**Table of effective electron mass, formation energy and volume per atom for crystals that contain gallium**

For 6 crystals that contain gallium, the effective electron mass, formation energy and volume per atom were calculated with BEEF-vdW, using VASP, and are listed below.

```
crystal                    electron mass (mₑ)  formation energy (eV/atom)  volume per atom (Å³)
VGaO4 (P2/c)                             1.43                      −2.074                  10.1
V2GaInO8 (P2)                            1.72                      −2.027                  10.9
LuGaO3 (cubic perovskite)                0.52                      −2.339                  11.3
YGaO3 (cubic perovskite)                 0.53                      −2.479                  11.4
LiGaS2 (I-42d)                           0.39                      −1.122                  20.4
AlGaIn2S4 (I-42m)                        0.25                      −0.757                  24.6
```

AlGaIn2S4 shows the largest volume per atom in the table, 24.6 Å³. The smallest volume per atom, 10.1 Å³, belongs to VGaO4. Across the table, the volume per atom mostly decreases as the effective electron mass increases. V2GaInO8 and VGaO4 depart from this tendency. The effective electron mass of V2GaInO8 is larger (1.72 mₑ against 1.43 mₑ), but its volume per atom is larger (10.9 Å³ against 10.1 Å³).